## Table of density and mean nearest-neighbour distance for crystals of space group Cm that contain tellurium

The density and mean nearest-neighbour distance given here for 7 crystals of space group Cm that contain tellurium are results of rev-vdW-DF2 calculations carried out with VASP. Mean atomic masses are taken from the chemical formula and are not results of the calculations.

```
crystal      density (g/cm³)  mean atomic mass (u)  mean nearest-neighbour distance (Å)
ZrSn3Te8                 6.4                 122.3                                2.960
Nb3WTeSe4S3              6.5                  83.5                                2.518
BiSb5Te9                 6.6                 131.1                                3.060
BiSb3Te5Se               6.6                 129.1                                2.991
BiSb3Te6                 6.7                 134.0                                3.068
GeSnBi4Te8               7.3                 146.3                                3.048
Nb2W2Te7S                8.1                 123.2                                2.675
```

The mean atomic mass mostly increases along with the mean nearest-neighbour distance. An exception is ZrSn3Te8: its mean nearest-neighbour distance is larger than that of Nb2W2Te7S (2.960 Å against 2.675 Å), yet its mean atomic mass is lower (122.3 u against 123.2 u). The largest mean nearest-neighbour distance in the table is found for BiSb3Te6 (3.068 Å), the smallest for Nb3WTeSe4S3 (2.518 Å).